Calculated density of states near the Fermi level and degree of spin polarisation near the Fermi level for crystals that contain gallium

For 14 crystals that contain gallium, the density of states near the Fermi level and degree of spin polarisation near the Fermi level were calculated with r2SCAN using VASP, and the results are collected below. Before these calculations, all structures had been relaxed with PBEsol. Keep in mind that the mean atomic mass comes straight from the formula, not from the calculations.

```
crystal                    mean atomic mass (u)  DOS within 0.2 eV of the Fermi level (states/eV per atom)  degree of spin polarisation (%)
SrEuGa8 (C2/m)                             79.7                                                       0.28                            37.02
V2Ga3As3 (R32)                             67.0                                                       0.40                            18.10
MnGa (P2_13)                               62.3                                                       0.51                            35.75
V2AlGaO6 (R3)                              29.5                                                       0.14                           100.00
CeGa2Pd2 (P4/nmm)                          98.5                                                       0.85                            16.01
Ce3Ga (Cu3Au type)                        122.5                                                       1.78                            34.29
GaFe2Co (Heusler)                          60.1                                                       0.64                            54.36
GaNi3 (Cu3Au type)                         61.5                                                       0.60                            61.31
GaCuSn2O6 (Pmm2)                           46.7                                                       0.14                            72.88
GaFe3 (Fm-3m)                              59.3                                                       0.92                            62.78
Mn3Ga4 (Immm)                              63.4                                                       0.37                            14.51
Mn3Ga (P6_3/mmc)                           58.6                                                       0.90                            22.64
GaCoO3 (cubic perovskite)                  35.3                                                       0.63                            65.59
GaFe3 (P6_3/mmc)                           59.3                                                       0.50                            34.68
```

As a rule, the degree of spin polarisation near the Fermi level goes down as the mean atomic mass goes up, though not in every case. SrEuGa8 and Mn3Ga go against this: SrEuGa8 has a mean atomic mass of 79.7 u and Mn3Ga one of 58.6 u, but the degree of spin polarisation near the Fermi level is 37.02 % for SrEuGa8 and 22.64 % for Mn3Ga, so that of SrEuGa8 is higher. Likewise, Ce3Ga does not follow the pattern relative to Mn3Ga4. Its mean atomic mass is higher (122.5 u, compared with 63.4 u for Mn3Ga4), and yet its degree of spin polarisation near the Fermi level of 34.29 % is higher than the value of 14.51 % for Mn3Ga4. Splitting the table helps here: 3 crystals contain oxygen, with a mean degree of spin polarisation near the Fermi level of 79.49 %, against 35.59 % for the others.